# Table of maximum zone-centre phonon frequency without LO shift, density and minimum optical phonon frequency for crystals that contain nitrogen

Calculated values of the maximum zone-centre phonon frequency without LO shift, density and minimum optical phonon frequency follow for 16 crystals that contain nitrogen. The method is SevenNet-l3i5, and the program is SevenNet.

```
crystal            max. phonon at Γ, no LO shift (cm⁻¹)  density (g/cm³)  min. optical phonon at Γ (cm⁻¹)
V2N (I4_1/amd)                                   633.94              6.1                              181
InCu2N (R-3m)                                    297.49              7.8                               71
Nb2CN (Pmm2)                                     596.03              7.6                              146
YAl2GaN4 (P2/m)                                  753.66              5.4                               80
Cu2NCl (P4_2)                                    779.90              4.4                              -49
Sc3Hf2N3O4 (Immm)                                858.98              6.3                             -315
Ta4V2C3N3 (P-62m)                                704.36             12.0                              118
HfMo2CN2 (I4/mmm)                                862.40             10.3                             -244
Sc6GaN7 (Immm)                                   631.99              4.6                               51
NbMoN2 (P-6)                                     657.44              7.9                               73
Ti2NbN3 (Immm)                                   542.06              6.3                              116
YScN2 (P4/mmm)                                   506.26              5.0                              142
ZrTi2Mo3N6 (P3m1)                                602.85              7.4                              -75
ZrHfN2 (C2/m)                                    687.21             10.3                              123
Sc5Ga2N7 (C2/m)                                  650.33              4.9                              -87
YGaIn2N4 (I-4)                                   575.51              6.0                              123
```

The density ranges from 4.4 g/cm³ for Cu2NCl to 12.0 g/cm³ for Ta4V2C3N3. The density does not follow the maximum zone-centre phonon frequency without LO shift in any evident way in this table. Compare Sc3Hf2N3O4 and HfMo2CN2: maximum zone-centre phonon frequency without LO shift 858.98 cm⁻¹ and 862.40 cm⁻¹, density 6.3 g/cm³ and 10.3 g/cm³. The first pair is close, the second is not. Mean density: 10.0 g/cm³ for the 3 crystals that contain carbon, 6.3 g/cm³ for the rest. Negative values in the phonon table are to be read as imaginary frequencies. They indicate that this form of the structure is not stable.